Crystals of two elements: calculated elastic constant C12, Debye temperature and shear modulus

The values below are elastic constant C12, Debye temperature and shear modulus of 11 crystals of two elements, computed with PET-OMAD-S as implemented in UPET.

| crystal | structure | C12 (GPa) | elastic Debye temperature (K) | shear modulus (GPa) |
|---|---|---|---|---|
| CuIr3 | P-6m2 | 185.17 | 387 | 151.10 |
| YPt3 | Cu3Au type | 138.17 | 281 | 77.80 |
| V4W3 | I4/mmm | 167.35 | 286 | 53.48 |
| Nb7Au | Im-3m | 134.13 | 290 | 50.99 |
| NbAl12 | Im-3 | 64.21 | 432 | 34.68 |
| SnS2 | Fd-3m | 27.30 | 299 | 29.33 |
| Al3Ag | I4/mmm | 69.23 | 309 | 26.19 |
| MgAg | R-3m | 46.67 | 249 | 23.18 |
| SnTe | R3m | 20.44 | 191 | 21.66 |
| SrI2 | fluorite | 8.12 | 128 | 8.06 |
| SiGe2 | fluorite | 55.77 | 130 | 5.26 |

The highest elastic constant C12 in the table belongs to CuIr3 (185.17 GPa), the lowest to SrI2 (8.12 GPa). Most crystals with a higher elastic constant C12 also show a higher shear modulus, although the pattern is not strict. Against this tendency, SiGe2 combines a higher elastic constant C12 than SnS2 (55.77 GPa against 27.30 GPa) with a shear modulus that is lower (5.26 GPa against 29.33 GPa).